Below are the ionisation energy, electron affinity and band gap of 7 films with (110) faces, each calculated with PBEsol using GPAW 26.7.0.

| crystal | crystal structure | film | ionisation energy (eV) | electron affinity (eV) | band gap (eV) |
|---|---|---|---|---|---|
| GaAlAs2(110) | I-42d | 6.0 Å | 5.2 | 5.017 | 0.2 |
| InBi(110) | zinc blende | 4.7 Å | 4.4 | 3.687 | 0.7 |
| CuBr(110) | zinc blende | 11.9 Å | 5.3 | 4.048 | 1.2 |
| Si3Ge(110) | Pmma | 6.9 Å, H-capped | 5.4 | 3.639 | 1.8 |
| LuNbO4(110) | I4_1/amd | 5.0 Å | 7.4 | 3.739 | 3.7 |
| RbKCl2(110) | – | 9 Å, Rb at the surface | 5.6 | 1.229 | 4.4 |
| SiO2(110) | C222_1 | 8.7 Å | 8.3 | 3.078 | 5.2 |

The largest electron affinity in the table belongs to GaAlAs2(110), at 5.017 eV, and the smallest to RbKCl2(110), at 1.229 eV. On the whole, a larger electron affinity mostly comes with a smaller band gap here.

Compare CuBr(110) with InBi(110): CuBr(110) has the larger electron affinity (4.048 eV versus 3.687 eV), but a band gap (1.2 eV) that is larger than that of InBi(110) (0.7 eV). InBi(110) and LuNbO4(110) have nearly the same electron affinity (3.687 eV and 3.739 eV), but clearly different band gaps: 0.7 eV and 3.7 eV.